We calculate Young's modulus and longitudinal speed of sound for 14 crystals of three elements with PET-OMAD-S, running UPET 0.3.1, and list the results below.

```
crystal   structure  Young's modulus (GPa)  longitudinal speed of sound (km/s)
ZrHf2B6        R-3m                 477.53                                7.25
ZrTaN2          P-6                 380.61                                6.61
Ga4Sb3P        Amm2                  73.53                                4.16
Sc4AlN5      I4/mmm                 390.06                                9.88
SrSn3Te4      Pm-3m                  54.67                                3.39
Na2Ag4S3       C2/m                  34.45                                3.25
InPd2P       Pmn2_1                 107.26                                4.49
Zn3SnTe4     P4/mmm                  53.88                                3.46
KNa3Br4       Pm-3m                  27.15                                3.32
Cd4Te3Se       Amm2                  36.78                                3.24
Si9Ge2Sn         Cm                 109.18                                6.37
ZrSi2Ge3         Cm                  78.21                                4.76
LiNbO3         Cmcm                  68.99                                5.50
Sc3PbSe4      Pm-3m                  80.72                                4.33
```

The longitudinal speed of sound and the Young's modulus tend to rise together here: a higher longitudinal speed of sound usually comes with a higher Young's modulus. LiNbO3 and Sc3PbSe4 do not fit the tendency. With the higher longitudinal speed of sound (5.50 km/s against 4.33 km/s), LiNbO3 still has the lower Young's modulus (68.99 GPa against 80.72 GPa).

For the 3 entries that contain tellurium, the mean longitudinal speed of sound comes to 3.36 km/s. The other entries give 5.45 km/s. Sc4AlN5 has the highest longitudinal speed of sound in the table, at 9.88 km/s, and Cd4Te3Se the lowest, at 3.24 km/s.